Listed here are lattice parameter c, mean nearest-neighbour distance and elastic constant C44 for 6 crystals of space group P-4m2. They were obtained from calculations with the unnamed code at the rVV10 level.

| crystal | c (Å) | mean nearest-neighbour distance (Å) | C44 (GPa) |
|---|---|---|---|
| AlInP2 | 5.75 | 2.448 | 49 |
| GaAlP2 | 5.51 | 2.388 | 62 |
| ZnCoSe2 | 5.44 | 2.499 | 12 |
| CoCuSe2 | 5.40 | 2.419 | 9 |
| AlBP2 | 5.24 | 2.136 | 90 |
| CdCoSe2 | 5.17 | 2.639 | 9 |

In general, the elastic constant C44 is lower where the mean nearest-neighbour distance is larger. The relation is a tendency, not a rule. A counterexample is ZnCoSe2 against CoCuSe2: its mean nearest-neighbour distance is larger (2.499 Å against 2.419 Å), but its elastic constant C44 of 12 GPa is higher than the 9 GPa of CoCuSe2. Splitting the table by whether the crystals contain selenium gives mean elastic constants C44 of 10 GPa for those 3 crystals and 67 GPa for the others.